Calculated minimum direct gaps for crystals of space group I4/mmm

The table below gives the minimum direct gaps of 9 crystals of space group I4/mmm, calculated with PBE in FLEUR. Structural relaxation was carried out separately, with PBEsol, before the present calculations were run. The mean atomic mass listed here requires no calculation beyond averaging the atomic masses in the formula.

| crystal | mean atomic mass (u) | minimum direct gap (eV) |
|---|---|---|
| Zr2Pb3S7 | 85.7 | 1.02 |
| Sr2ZnN2 | 53.7 | 0.86 |
| Lu3InN4 | 87.0 | 0.68 |
| YSc2InN4 | 43.7 | 0.68 |
| YSc2GaN4 | 38.1 | 0.51 |
| Si | 28.1 | 0.40 |
| YSc2AlN4 | 32.7 | 0.37 |
| Sc3Al2N5 | 25.9 | 0.30 |
| Y2Sc2InN5 | 45.3 | 0.28 |

Taken as a whole, the table suggests that a higher mean atomic mass usually accompanies a larger minimum direct gap. An exception is Si compared with Y2Sc2InN5: although the minimum direct gap of Si is larger (0.40 eV against 0.28 eV), its mean atomic mass is lower (28.1 u against 45.3 u).